# Reading a table of sheets that contain nickel: band gap, net spin moment per atom and mean nearest-neighbour distance

Consider the following 7 sheets that contain nickel. Their band gap, net spin moment per atom and mean nearest-neighbour distance were calculated using SIESTA 5.4.2 at the PBEsol level, and the results are given in the table.

| crystal | band gap (eV) | net moment per atom (μB) | mean nearest-neighbour distance (Å) |
|---|---|---|---|
| NiPS3 | 0.00 | 0.35 | 2.135 |
| CdNiO2 | 0.00 | 0.36 | 2.075 |
| CdNi3O4 | 0.00 | 0.39 | 1.896 |
| NiBr2 | 0.65 | 0.67 | 2.516 |
| NiCl2 | 0.98 | 0.67 | 2.370 |
| NiI2 | 0.22 | 0.67 | 2.712 |
| CoNiBr4 | 0.00 | 0.83 | 2.523 |

The net spin moment per atom and the mean nearest-neighbour distance broadly rise together: the crystals with a larger net spin moment per atom are, for the most part, those with a larger mean nearest-neighbour distance. Compare CdNi3O4 with NiPS3. The net spin moment per atom of CdNi3O4 is larger (0.39 μB against 0.35 μB), while its mean nearest-neighbour distance is smaller (1.896 Å against 2.135 Å). The largest net spin moment per atom in the table belongs to CoNiBr4, at 0.83 μB, and the smallest to NiPS3, at 0.35 μB.